Point defects in crystals that contain titanium: density of states near the Fermi level, maximum shift of a host atom and outward shift of the neighbours

This table covers density of states near the Fermi level, maximum shift of a host atom and outward shift of the neighbours for 10 point defects in crystals that contain titanium. The numbers come from calculations. They were run in the unnamed code with PBEsol.

| crystal | crystal structure | defect | DOS within 0.4 eV of the Fermi level (states/eV per atom) | max. shift of a host atom (Å) | mean outward shift of neighbours (Å) |
|---|---|---|---|---|---|
| TiCu | P4/mmm | Ti vacancy, cell of 31 atoms | 1.160 | 0.20 | -0.055 |
| Ti4Ni3IrSi4 | Pm | Ni vacancy (site 1 of 3), cell of 23 atoms | 0.682 | 0.16 | -0.156 |
| Ti3Se4 | P6_3/m | Se vacancy (6-fold site), cell of 27 atoms | 0.665 | 0.07 | 0.018 |
| Ti3MoSi4 | Pmmm | Ti vacancy (site 1 of 3), −1.5% biaxial strain in the (010) plane, cell of 31 atoms | 0.605 | 0.15 | -0.051 |
| TiTa2Nb2N5 | I4/mmm | N vacancy (next to 2 Ta and 4 Ti), cell of 49 atoms | 0.429 | 0.09 | 0.062 |
| HfTi2N3 | P-3m1 | N vacancy (next to 3 Hf and 3 Ti), cell of 23 atoms | 0.400 | 0.07 | 0.040 |
| Sr2TiMoO6 | I4/m | O vacancy (site 1 of 2), cell of 29 atoms | 0.391 | 0.09 | 0.008 |
| TiTaSi4 | Amm2 | Si-on-Ti antisite, cell of 30 atoms | 0.361 | 0.14 | -0.029 |
| ZrHfTiN3 | P3m1 | Ti-on-Hf antisite, cell of 24 atoms | 0.360 | 0.05 | -0.029 |
| ZrTiSi4 | Amm2 | Zr vacancy, cell of 29 atoms | 0.270 | 0.24 | -0.129 |

The N vacancy in TiTa2Nb2N5 has the largest outward shift of the neighbours in the table, at 0.062 Å. The Ni vacancy in Ti4Ni3IrSi4 has the smallest, at -0.156 Å. The outward shift of the neighbours tends to go against the maximum shift of a host atom. Crystals whose maximum shift of a host atom is larger mostly have an outward shift of the neighbours that is smaller. The N vacancy in TiTa2Nb2N5 and the Ti-on-Hf antisite in ZrHfTiN3 break this trend. The N vacancy in TiTa2Nb2N5 has the larger maximum shift of a host atom of the two, 0.09 Å against 0.05 Å. Yet its outward shift of the neighbours is larger: 0.062 Å against -0.029 Å. The mean outward shift of the neighbours is -0.091 Å for the 4 crystals that contain silicon. It is 0.007 Å for the remaining ones.